# Results for crystals of two elements: density of states near the Fermi level, volume per atom and Debye temperature

This table holds calculated density of states near the Fermi level, volume per atom and Debye temperature for 13 crystals of two elements. The method was HISS, run in the unnamed plane-wave code.

| crystal | structure | DOS within 0.2 eV of the Fermi level (states/eV per atom) | volume per atom (Å³) | elastic Debye temperature (K) |
|---|---|---|---|---|
| Cd2Si | antifluorite | 0.1 | 21.95 | 250.03 |
| Zn2Si | antifluorite | 0.2 | 16.91 | 355.62 |
| Lu2C | R-3m | 0.2 | 20.89 | 285.01 |
| Al2Ru | Cmcm | 0.2 | 13.49 | 558.22 |
| NiSi2 | fluorite | 0.2 | 12.75 | 493.70 |
| In2Pd | antifluorite | 0.3 | 21.63 | 215.31 |
| Y2C | R-3m | 0.4 | 23.05 | 359.01 |
| In2Rh | antifluorite | 0.4 | 20.76 | 234.79 |
| NbAu3 | P4/mmm | 0.4 | 17.35 | 223.70 |
| Al2Co | antifluorite | 0.5 | 14.36 | 478.75 |
| Pt3Re | I4/mmm | 0.5 | 14.60 | 371.78 |
| NiMo3 | Pm-3n | 0.7 | 13.98 | 467.95 |
| TaPd | R-3m | 0.7 | 16.29 | 249.92 |

- Where the Debye temperature is higher, the volume per atom is mostly smaller.
- Y2C and NbAu3 break the tendency. With 359.01 K, the Debye temperature of Y2C is higher than the 223.70 K of NbAu3. Its volume per atom, 23.05 Å³, is larger than the 17.35 Å³ of NbAu3.
- Cd2Si and TaPd have nearly the same Debye temperature, 250.03 K and 249.92 K. Their volume per atom differs clearly, 21.95 Å³ against 16.29 Å³.